# Crystals of space group P-6m2 that contain phosphorus: density of states near the Fermi level and lattice parameter a

For 9 crystals of space group P-6m2 that contain phosphorus, the density of states near the Fermi level and lattice parameter a given below were calculated with optB88-vdW using SIESTA. Mean atomic mass is fixed by the formula and needs no calculation.

```
crystal,mean atomic mass (u),DOS within 0.2 eV of the Fermi level (states/eV per atom),a (Å)
Sc2GaP3,42,0.244,3.74
Fe2GeP,54,1.013,3.33
Ni2GeP,55,0.535,3.53
Co2GeP,55,0.628,3.44
Nb4P2O,64,0.487,3.52
Sc2TlP3,65,0.425,3.85
CrPI,70,0.719,3.76
TaNbP2,84,0.220,3.34
MoPI,85,0.846,3.73
```

- The lattice parameter a ranges from 3.33 Å for Fe2GeP to 3.85 Å for Sc2TlP3.
- The lattice parameter a of these crystals shows no clear dependence on their mean atomic mass.
- For the 3 crystals that contain germanium, the mean lattice parameter a is 3.43 Å, against 3.66 Å for the others.